Young's modulus and Debye temperature of crystals of space group Cm

This table covers 10 crystals of space group Cm. It shows Young's modulus and Debye temperature. Each value is a PET-OMat-S result from UPET 0.3.1.

```
crystal       Young's modulus (GPa)  elastic Debye temperature (K)
Fe2NiPdB2                    197.86                            464
Ge4SnC                        93.69                            313
Al2GaIn3N6                   199.09                            519
ZrHfSi3Ge                    183.62                            420
TaNb5CN2                     262.20                            459
Al3In2Sb3As2                  66.16                            254
Al2GaIn2Sb5                   59.12                            226
TaNbW2Si5                    282.39                            459
Al3In3P2N4                   110.68                            394
Si9C                         160.85                            652
```

There is a tendency here. Crystals with a higher Young's modulus mostly show a higher Debye temperature too. TaNb5CN2 goes against this. Its Young's modulus is higher than that of Si9C, 262.20 GPa against 160.85 GPa. Yet its Debye temperature is lower: 459 K against 652 K. Of the crystals listed, 3 contain silicon. On average their Debye temperature is 510 K, against 376 K for the rest.